**Results for crystals that contain oxygen: volume per atom and formation energy**

The table lists volume per atom and formation energy for 13 crystals that contain oxygen, calculated with MACE-MPA-0 in MACE 0.3.16. The mean atomic mass is not a calculated result. It follows from the formula.

```
crystal             mean atomic mass (u)  volume per atom (Å³)  formation energy (eV/atom)
BaZrAl2O6 (I-42m)                  37.85                  11.2                      -3.003
ZnSiO3 (R-3)                       28.29                   9.3                      -2.272
CaZnGe2O6 (P4/mmm)                 34.67                  10.6                      -1.765
ZnSi2GeO7 (C2)                     27.83                  10.7                      -2.334
Sr2TaInO6 (C2/m)                   56.70                  13.9                      -2.845
SrO (P6_3/mmc)                     51.81                  21.1                      -2.812
SnO2 (Pbca)                        50.24                  13.1                      -1.770
Nb2O5 (I4/mmm)                     37.97                  19.4                      -2.600
SiGe3O8 (Cmmm)                     31.16                   9.3                      -2.026
ZrHfCd2O6 (P4/mmm)                 59.05                  14.0                      -2.325
ZrHfPb2O6 (I4mm)                   78.01                  14.9                      -2.654
HfRu2Pb3O9 (Cmmm)                  76.41                  13.4                      -1.605
MgBe2B2O6 (Pnnm)                   14.54                   7.9                      -2.501
```

The volume per atom ranges from 7.9 Å³ for MgBe2B2O6 to 21.1 Å³ for SrO. In most cases a larger volume per atom comes with a higher mean atomic mass.

The comparison between Nb2O5 and HfRu2Pb3O9 breaks the pattern. The volume per atom is 19.4 Å³ for Nb2O5 and 13.4 Å³ for HfRu2Pb3O9, but the mean atomic mass of Nb2O5, 37.97 u, is lower than the 76.41 u found for HfRu2Pb3O9. Of the entries, 3 contain silicon. Their volume per atom averages 9.8 Å³, that of the others 13.9 Å³.